Each row is one of 8 mercury-doped crystals, with its change in volume per atom, substitution energy and gap between filled and empty levels as calculated with PBEsol in VASP.

| crystal | crystal structure | defect | change in volume (%) | substitution energy (eV) | gap between filled and empty levels (eV) |
|---|---|---|---|---|---|
| Al2CdSe4 | I4_1/amd | Hg-doped, cell of 28 atoms | 0.20 | 0.7 | 1.1 |
| Al5InSb6 | C222 | Hg-doped, cell of 24 atoms | 0.85 | 0.8 | 0.0 |
| Al4GaSb5 | Imm2 | Hg-doped, cell of 30 atoms | 0.70 | 0.8 | 0.0 |
| Ga2CdGeN4 | I-4 | Hg-doped, +1.5% biaxial strain in the (001) plane, cell of 32 atoms | 0.29 | 1.2 | 0.7 |
| NaLaO2 | R-3m | Hg-doped, cell of 28 atoms | 1.33 | 2.9 | 0.0 |
| KMgF3 | cubic perovskite | Hg-doped, cell of 35 atoms | 0.25 | 4.8 | 0.2 |
| Li7NbO6 | R3 | Hg-doped, cell of 28 atoms | 8.09 | 5.5 | 0.0 |
| LiTaO3 | R3c | Hg-doped, cell of 40 atoms | 4.60 | 5.8 | 0.1 |

The 3 crystals that contain oxygen have a mean gap between filled and empty levels of 0.0 eV, and the rest a mean of 0.4 eV. On the whole, change in volume per atom and gap between filled and empty levels pull in opposite directions, in the sense that crystals whose change in volume per atom is larger mostly have a smaller gap between filled and empty levels. One exception is Hg-doped LiTaO3 against Hg-doped Al4GaSb5: Hg-doped LiTaO3 has the larger change in volume per atom (4.60 % against 0.70 %), yet its gap between filled and empty levels is larger, 0.1 eV against 0.0 eV. Energies of the defects are for atoms exchanged with the pure elements, and the defects are neutral.